We calculated the density of states near the Fermi level and mean nearest-neighbour distance of 10 crystals of four elements with PBE+D3(BJ), running the calculations in VASP. The table gathers the results. Calculations like these do not tell us whether all of these crystals can actually be made. Some of them exist only on paper.

| crystal | structure | DOS within 0.2 eV of the Fermi level (states/eV per atom) | mean nearest-neighbour distance (Å) |
|---|---|---|---|
| ZrSnTe2Se2 | Pm | 0.29 | 2.7535 |
| ZrWTe2Se2 | P2/m | 0.56 | 2.6634 |
| ZrTiPTe2 | C2/m | 0.45 | 2.6423 |
| TaBiSe2S2 | Cm | 0.27 | 2.5442 |
| HfVSe3S | P3m1 | 0.31 | 2.5355 |
| TiTaSe2S2 | P3m1 | 0.52 | 2.4869 |
| TiPdMoS6 | Cm | 0.21 | 2.3769 |
| ZnCuSn2O4 | I4mm | 0.22 | 2.0342 |
| AlB3Sb2P2 | Pmm2 | 0.20 | 1.9992 |
| GaB3SbN3 | Pmm2 | 0.13 | 1.5922 |

For density of states near the Fermi level, the table runs from 0.13 states/eV per atom for GaB3SbN3 up to 0.56 states/eV per atom for ZrWTe2Se2. There is a tendency here, though not a strict law. A higher density of states near the Fermi level generally goes with a larger mean nearest-neighbour distance. Not every pair follows this rule. TiTaSe2S2 has a higher density of states near the Fermi level than ZrSnTe2Se2 (0.52 states/eV per atom against 0.29 states/eV per atom), yet its mean nearest-neighbour distance is smaller: 2.4869 Å against 2.7535 Å. If we take only the crystals that contain zirconium, there are 3 of them, and their mean density of states near the Fermi level is 0.43 states/eV per atom. The remaining ones come to 0.27 states/eV per atom.